The following table gives calculated values for the electronic permittivity, static permittivity and bulk modulus of 11 crystals of three elements. All values come from PBEsol calculations performed in the unnamed code.

| crystal | electronic relative permittivity | static relative permittivity | bulk modulus (GPa) |
|---|---|---|---|
| Sc3InN4 (R-3m) | 10.0 | 47 | 205 |
| MgZnF4 (I4_1md) | 2.3 | 7 | 104 |
| GaAlN2 (R3m) | 5.2 | 9 | 153 |
| Mg3ZnO4 (P4/mmm) | 3.7 | 13 | 164 |
| AgBF4 (Cmcm) | 2.2 | 6 | 32 |
| B4AsP3 (Cm) | 9.4 | 10 | 162 |
| Si4SnC5 (I-4) | 7.8 | 11 | 203 |
| LaScO3 (P-6m2) | 4.0 | 17 | 116 |
| Mg2AsN3 (Cmc2_1) | 4.8 | 9 | 135 |
| NaGaS2 (I-42d) | 4.7 | 9 | 36 |
| La2BrCl5 (Pm) | 4.1 | 9 | 35 |

As a rule, those crystals whose static permittivity is higher also have a bulk modulus that is higher. An exception is LaScO3 compared with B4AsP3. Its static permittivity is higher: 17 versus 10. Its bulk modulus is lower: 116 GPa versus 162 GPa. Of all the entries, Sc3InN4 shows the highest bulk modulus (205 GPa) and AgBF4 the lowest (32 GPa). Splitting the table into the 3 crystals that contain nitrogen and the remainder gives mean bulk moduli of 164 GPa and 106 GPa, respectively.